The table below lists ionisation energy and minimum direct gap for 6 sheets that contain arsenic. All values were calculated at the PBE+D3(BJ) level with the unnamed plane-wave code.

```json
[
  {"crystal": "CaAsTe3", "form": "2 layers", "ionisation energy (eV)": 5.51, "minimum direct gap (eV)": 0.8},
  {"crystal": "As2O3", "form": "single layer", "ionisation energy (eV)": 6.06, "minimum direct gap (eV)": 4.3},
  {"crystal": "As2Se3", "form": "4 layers", "ionisation energy (eV)": 5.09, "minimum direct gap (eV)": 0.7},
  {"crystal": "AsPS3", "form": "single layer", "ionisation energy (eV)": 5.82, "minimum direct gap (eV)": 2.3},
  {"crystal": "GeAsSe", "form": "single layer", "ionisation energy (eV)": 5.64, "minimum direct gap (eV)": 1.9},
  {"crystal": "As2Te3", "form": "4 layers", "ionisation energy (eV)": 4.70, "minimum direct gap (eV)": 0.5}
]
```

The minimum direct gap ranges from 0.5 eV for As2Te3 to 4.3 eV for As2O3. In this set the minimum direct gap and the ionisation energy rank the crystals in the same sequence, with no exceptions.